Listed here are 6 crystals of space group Cmcm that contain nitrogen together with their density, lattice parameter a and density of states near the Fermi level. The calculations used PBE as implemented in Quantum ESPRESSO.

| crystal | density (g/cm³) | a (Å) | DOS within 0.2 eV of the Fermi level (states/eV per atom) |
|---|---|---|---|
| Zn2InN | 6.4 | 3.2529 | 0.2 |
| Zr3AlN | 6.0 | 3.3680 | 0.6 |
| Zr3BiN | 8.6 | 3.5406 | 0.6 |
| ScZr3N | 5.7 | 3.2501 | 0.7 |
| Zr3ZnN | 6.8 | 3.3499 | 0.7 |
| Zr3VN | 6.5 | 3.3030 | 0.8 |

Crystals with a larger lattice parameter a mostly have a higher density as well. The trend does not hold for Zr3AlN and Zr3VN. Although the lattice parameter a of Zr3AlN is larger (3.3680 Å versus 3.3030 Å), its density is lower (6.0 g/cm³ versus 6.5 g/cm³).